For 11 crystals that contain hydrogen I calculated the minimum optical phonon frequency, maximum zone-centre phonon frequency without LO shift and mean nearest-neighbour distance with PET-OMAD-S in UPET 0.3.1. The results are in the table that follows.

| crystal | structure | min. optical phonon at Γ (cm⁻¹) | max. phonon at Γ, no LO shift (cm⁻¹) | mean nearest-neighbour distance (Å) |
|---|---|---|---|---|
| BaHCl | P6_3/mmc | 64 | 907 | 2.7734 |
| BaH2 | Pnma | 58 | 948 | 2.6330 |
| CaH2 | fluorite | 724 | 957 | 2.3156 |
| In2H2C | I-4m2 | −295 | 1322 | 2.0249 |
| AlGePbH | P3m1 | 17 | 1328 | 2.1113 |
| ZrTiH2 | Pmmm | 162 | 1363 | 1.9087 |
| TiH | P4_2/mmc | 197 | 1399 | 1.8515 |
| MoH | P4_2/mmc | 45 | 1597 | 1.8224 |
| Sr2RuH6 | Fm-3m | 130 | 1771 | 1.9248 |
| NaLiSiH6 | F-43m | −146 | 1865 | 1.7389 |
| BeH2 | P3_121 | 253 | 2023 | 1.4309 |

BaHCl has the largest mean nearest-neighbour distance in the table, at 2.7734 Å, and BeH2 the smallest mean nearest-neighbour distance, at 1.4309 Å. Crystals with a larger mean nearest-neighbour distance tend to have a lower maximum zone-centre phonon frequency without LO shift, though not in every case. I find that Sr2RuH6 and TiH break the tendency. Sr2RuH6 has the larger mean nearest-neighbour distance (1.9248 Å to 1.8515 Å), while its maximum zone-centre phonon frequency without LO shift, 1771 cm⁻¹, is higher than that of TiH, 1399 cm⁻¹. In the phonon table below, I list imaginary frequencies as negative numbers. Any negative entry means the structure is not stable in this form.